## Table of nitrogen-doped crystals that contain oxygen with their change in volume per atom and distance to the site's neighbours

For 13 nitrogen-doped crystals that contain oxygen, the table gives the change in volume per atom and distance to the site's neighbours that CHGNet 0.3.0 calculations in the chgnet package yield.

| crystal | crystal structure | defect | change in volume (%) | mean distance to neighbours (Å) |
|---|---|---|---|---|
| MnP2O6 | P-31m | N-doped, cell of 27 atoms | -0.72 | 1.7124 |
| Al2CO | P-6m2 | N-doped, cell of 32 atoms | -0.13 | 2.0199 |
| Ni3SO6 | R3 | N-doped, cell of 40 atoms | -0.08 | 1.9248 |
| In2O3 | Pbcn | N-doped, cell of 40 atoms | 0.02 | 2.2010 |
| Zn2CdO3 | P6_3mc | N-doped, cell of 36 atoms | 0.08 | 2.1012 |
| Li3NbO4 | I-43m | N-doped, cell of 32 atoms | 0.11 | 2.3293 |
| K2Si2Pb2O7 | P-3 | N-doped, cell of 26 atoms | 0.25 | 1.7106 |
| CaCd5O6 | C2/m | N-doped, cell of 24 atoms | 0.32 | 2.3872 |
| MgZnCdO3 | P3m1 | N-doped, cell of 36 atoms | 0.33 | 2.1325 |
| AlGaO3 | Cc | N-doped, cell of 40 atoms | 0.37 | 1.8556 |
| Mg3Zn2O5 | R-3m | N-doped, cell of 40 atoms | 0.40 | 2.1160 |
| TiO2 | P4_2/mnm | N-doped, cell of 24 atoms | 0.64 | 1.9393 |
| Al2Ga2GeO8 | C2/m | N-doped, cell of 26 atoms | 1.22 | 1.8013 |

The distance to the site's neighbours ranges from 1.7106 Å for N-doped K2Si2Pb2O7 to 2.3872 Å for N-doped CaCd5O6. The data give no clear link between the distance to the site's neighbours and the change in volume per atom. On average, the distance to the site's neighbours is 2.2070 Å for the 3 crystals that contain cadmium and 1.9610 Å for the rest.